**Table: mean nearest-neighbour distance and density of crystals of space group P4mm**

Calculations with MACE-MPA-0 in MACE gave the mean nearest-neighbour distance and density listed here. The table holds 13 crystals of space group P4mm. Unlike the other columns, the mean atomic mass is not computed. The formula gives it.

| crystal | mean nearest-neighbour distance (Å) | density (g/cm³) | mean atomic mass (u) |
|---|---|---|---|
| LaB5C | 1.8325 | 4.907 | 29.3 |
| AlCuO2 | 1.9157 | 4.394 | 30.6 |
| Nb2Cr2CN | 2.0304 | 7.577 | 52.6 |
| SrTiSnPbO6 | 2.1134 | 6.976 | 55.7 |
| BaSrTiRuO6 | 2.1368 | 6.049 | 47.0 |
| KLaScTaO6 | 2.1524 | 6.090 | 50.0 |
| LaZn2AsC | 2.3421 | 6.179 | 71.3 |
| PdPtSiGe | 2.4943 | 10.992 | 100.6 |
| MnFe7Ni5Ir | 2.5210 | 9.470 | 66.5 |
| MnFe7Ni5Pt | 2.5263 | 9.397 | 66.7 |
| TiAlCu2 | 2.5803 | 6.009 | 50.5 |
| Hf2Si2SeS | 2.6414 | 8.371 | 87.4 |
| Zn2PbSbP | 2.7019 | 6.291 | 98.1 |

As a rule, a larger mean nearest-neighbour distance comes with a higher mean atomic mass. The rule is not strict. Compare TiAlCu2 with LaZn2AsC. TiAlCu2 has the larger mean nearest-neighbour distance: 2.5803 Å against 2.3421 Å. Its mean atomic mass is lower, though: 50.5 u against 71.3 u.